Calculations with SevenNet-0+D3(BJ), carried out in SevenNet, provide the change in volume per atom and distance to the site's neighbours of the 9 point defects in crystals that contain tellurium listed in the table below.

```
crystal       crystal structure                                         defect  change in volume (%)  mean distance to neighbours (Å)
Ga3InTe4                   P3m1                     As-doped, cell of 32 atoms                -0.887                             2.61
MgTe                   wurtzite                     Ge-doped, cell of 36 atoms                -0.523                             2.60
Ga8Te4Se3S                 P3m1                                       3.12% Zn                -0.143                             2.57
CdAg2GeTe4                I-42m                     Ga-doped, cell of 32 atoms                -0.103                             2.63
Mg2Zn4Te3S3                P3m1                      P-doped, cell of 36 atoms                 0.170                             2.42
InCuTe2                   I-42d                     Bi-doped, cell of 32 atoms                 0.454                             2.75
Bi3Sb3Te5Se4                 Cm                     Cl-doped, cell of 30 atoms                 0.771                             3.17
ZnCdTe2                   P-4m2  25% In, −2% biaxial strain in the (001) plane                 2.492                             2.83
MoTeSe                     Pmma                     Bi-doped, cell of 24 atoms                 3.431                             2.91
```

Crystals with a larger distance to the site's neighbours tend to have a larger change in volume per atom as well, although the relation is not strict. As-doped Ga3InTe4 departs from this tendency: its distance to the site's neighbours is larger than that of P-doped Mg2Zn4Te3S3 (2.61 Å against 2.42 Å), yet its change in volume per atom is smaller (-0.887 % against 0.170 %). Of the crystals in the table, Bi-doped MoTeSe has the largest change in volume per atom (3.431 %) and As-doped Ga3InTe4 the smallest (-0.887 %).